The table lists defect formation energy and maximum gap near the Fermi level for 8 point defects in crystals that contain lead, calculated with PBE in ABINIT.

| crystal | crystal structure | defect | defect formation energy (eV) | max. gap near the Fermi level (eV) |
|---|---|---|---|---|
| Mg4SnPbO8 | F-43m | Mg vacancy, cell of 27 atoms | 8.92 | 0.45 |
| ZrTi2Pb3O9 | Pmm2 | O vacancy (site 5 of 6), cell of 29 atoms | 5.09 | 1.19 |
| PbCO4 | I4_1md | O vacancy (1-fold site), cell of 23 atoms | 3.35 | 1.18 |
| BaPbSeS | R3m | Pb vacancy, cell of 27 atoms | 3.25 | 1.98 |
| ZrTiPb2O6 | Amm2 | O vacancy (next to 2 Ti), cell of 29 atoms | 4.39 | 1.22 |
| NbAlPb2O6 | P4/mmm | O vacancy (next to 2 Al), cell of 29 atoms | 4.57 | 1.27 |
| SnPb2TeS2 | P3m1 | S-on-Sn antisite, cell of 24 atoms | 1.77 | 0.27 |
| TiSnPb2O6 | Amm2 | O vacancy (next to 2 Ti), cell of 29 atoms | 4.43 | 1.26 |

The maximum gap near the Fermi level is largest for the Pb vacancy in BaPbSeS, at 1.98 eV, and smallest for the S-on-Sn antisite in SnPb2TeS2, at 0.27 eV. Sorted by defect formation energy, the crystals show no clear pattern in maximum gap near the Fermi level. Averaged over the 3 crystals that contain tin, the maximum gap near the Fermi level is 0.66 eV. The others average 1.37 eV.